Formation energy and minimum direct gap, computed for crystals of space group R-3m

We calculated formation energy and minimum direct gap for 13 crystals of space group R-3m with PBE, using GPAW 26.7.0, and put the results in the table below.

| crystal | formation energy (eV/atom) | minimum direct gap (eV) |
|---|---|---|
| AgSbF4 | -1.785 | 2.62 |
| SrMgCl4 | -2.043 | 4.33 |
| CuInS2 | -0.399 | 0.98 |
| TaAlO4 | -2.440 | 1.80 |
| Ba2NCl | -1.319 | 1.11 |
| Li4NCl | -0.866 | 1.80 |
| Mn2PI | -0.196 | 0.76 |
| ZrSn3S8 | -0.632 | 0.75 |
| KPd2O3 | -0.772 | 0.54 |
| Cu3AgO2 | -0.322 | 0.78 |
| Rb5AuSb2 | -0.452 | 0.84 |
| MgZnO2 | -1.983 | 2.75 |
| TaNbAl2Fe4 | -0.422 | 0.32 |

The range of formation energy runs from -2.440 eV/atom for TaAlO4 up to -0.196 eV/atom for Mn2PI. Minimum direct gap and formation energy mostly pull in opposite directions in this table. One exception is CuInS2 against KPd2O3: CuInS2 has the larger minimum direct gap (0.98 eV versus 0.54 eV), but its formation energy is higher, -0.399 eV/atom versus -0.772 eV/atom.